A survey of elastic constant C44, elastic constant C33, elastic constant C13 and density in crystals of four elements

The table summarizes rigid-ion Morse results from LAMMPS 22 Jul 2025 for the elastic constant C44, elastic constant C33, elastic constant C13 and density of 7 crystals of four elements.

```
crystal     structure  C44 (GPa)  C33 (GPa)  C13 (GPa)  density (g/cm³)
Sc2CoSnO6       P-6m2      54.23     191.93       91.5             4.86
Sr3TiSnO7        I4mm      57.43     220.90       83.3             5.43
Ba2CaTi3O9     P4/mmm     121.82     237.21      127.0             5.40
CaZnFe4O8         R3m      51.42     292.51      130.2             4.97
BaSr2Zr3O9      P-3m1     129.60     280.85      130.6             5.57
Ba2CaSn3O9     P4/mmm      86.46     278.97       92.2             6.60
Ti2ZnNiO6          R3      53.89     282.56       83.3             5.05
```

Of all entries, Ba2CaSn3O9 shows the highest density, 6.60 g/cm³, and Sc2CoSnO6 the lowest, 4.86 g/cm³. Looking down the table, the crystals with a higher density mostly show a higher elastic constant C44 as well. Still, there are departures from the trend, such as Sr3TiSnO7 and Ba2CaTi3O9. Here Sr3TiSnO7 has the higher density, at 5.43 g/cm³ against 5.40 g/cm³, while its elastic constant C44 is lower, at 57.43 GPa against 121.82 GPa.